### Computed maximum zone-centre phonon frequency without LO shift, volume per atom, minimum optical phonon frequency and density of crystals of two elements

This table holds the maximum zone-centre phonon frequency without LO shift, volume per atom, minimum optical phonon frequency and density that I calculated for 12 crystals of two elements. The calculations were done with HISS in the unnamed plane-wave code.

```
crystal,structure,"max. phonon at Γ, no LO shift (cm⁻¹)",volume per atom (Å³),min. optical phonon at Γ (cm⁻¹),density (g/cm³)
BaPb2,CdI2 type,112,37.6,76.48,8.1
BiSb,R3m,148,33.6,118.41,8.2
Mg2Si,antifluorite,285,21.1,266.96,2.0
Re3Si,Pm-3n,315,13.9,-61.07,17.6
TiSe2,P4_2/mnm,342,22.4,22.40,5.1
CoSi2,fluorite,363,12.2,346.56,5.2
Na3N,ReO3 type,398,25.7,106.60,1.3
Ta2S5,Cmmm,416,24.7,-248.83,5.0
WSi2,I4/mmm,462,13.2,272.01,10.1
Cu3N,ReO3 type,682,13.8,109.96,6.1
Li3N,ReO3 type,697,14.1,271.81,1.0
NbN,NiAs type,723,10.4,185.87,8.6
```

Of all the crystals, BaPb2 has the largest volume per atom, at 37.6 Å³, and NbN has the smallest, at 10.4 Å³. In most cases a higher maximum zone-centre phonon frequency without LO shift goes along with a smaller volume per atom. This does not hold for Ta2S5 and Re3Si. Although Ta2S5 has the higher maximum zone-centre phonon frequency without LO shift (416 cm⁻¹ against 315 cm⁻¹), its volume per atom of 24.7 Å³ is larger than that of Re3Si, 13.9 Å³.

In the phonon table, I list imaginary frequencies as negative numbers. Wherever one appears, the structure is not stable in this form.